Below are the static permittivity, birefringence, minimum direct gap and maximum zone-centre phonon frequency without LO shift of 8 crystals that contain chlorine, all calculated with PBEsol in VASP.

<table>
<tr><th>crystal</th><th>static relative permittivity</th><th>birefringence, extraordinary less ordinary index</th><th>minimum direct gap (eV)</th><th>max. phonon at Γ, no LO shift (cm⁻¹)</th></tr>
<tr><td>CsClO4 (P4_2/nmc)</td><td>5</td><td>0.000</td><td>5.667</td><td>1076.9</td></tr>
<tr><td>NaClO3 (P2_13)</td><td>5</td><td>0.000</td><td>5.625</td><td>943.2</td></tr>
<tr><td>K2NaCl3 (P-3m1)</td><td>6</td><td>0.006</td><td>4.984</td><td>201.5</td></tr>
<tr><td>Na2BrCl (R-3m)</td><td>6</td><td>−0.006</td><td>4.163</td><td>208.3</td></tr>
<tr><td>CsLiCl2 (P4/nmm)</td><td>7</td><td>−0.023</td><td>5.388</td><td>385.1</td></tr>
<tr><td>Cs2NaLuCl6 (Fm-3m)</td><td>9</td><td>0.000</td><td>5.359</td><td>289.5</td></tr>
<tr><td>K2TiCl6 (Fm-3m)</td><td>11</td><td>0.000</td><td>2.063</td><td>332.7</td></tr>
<tr><td>Cs3As2Cl9 (P-3m1)</td><td>12</td><td>−0.035</td><td>2.406</td><td>318.4</td></tr>
</table>

Broadly speaking, a crystal with a larger minimum direct gap has a lower static permittivity, but the pattern is not strict. Compare Cs2NaLuCl6 with Na2BrCl. The minimum direct gap of Cs2NaLuCl6 is larger (5.359 eV against 4.163 eV), and still its static permittivity of 9 is higher than that of Na2BrCl, which is 6.